Band gaps of crystals of space group Cm

Here we list band gaps for 6 crystals of space group Cm. The calculations used revPBE+D3(BJ) and were run in Quantum ESPRESSO 7.5. The structures used here come from an earlier relaxation with PBEsol. Note on mean atomic mass: it is derived from the formula alone.

| crystal | mean atomic mass (u) | band gap (eV) |
|---|---|---|
| Cs4Sb3Br3 | 114 | 0.000 |
| Al5In3Bi2Sb4P2 | 90 | 0.000 |
| AlIn5N6 | 57 | 0.251 |
| LiCu2Ag2Cl5 | 53 | 0.972 |
| InAlN2 | 42 | 1.564 |
| Zn2Al3InO8 | 32 | 1.634 |

As a rule of thumb, a higher mean atomic mass comes with a smaller band gap in this table. Some crystals do not follow it.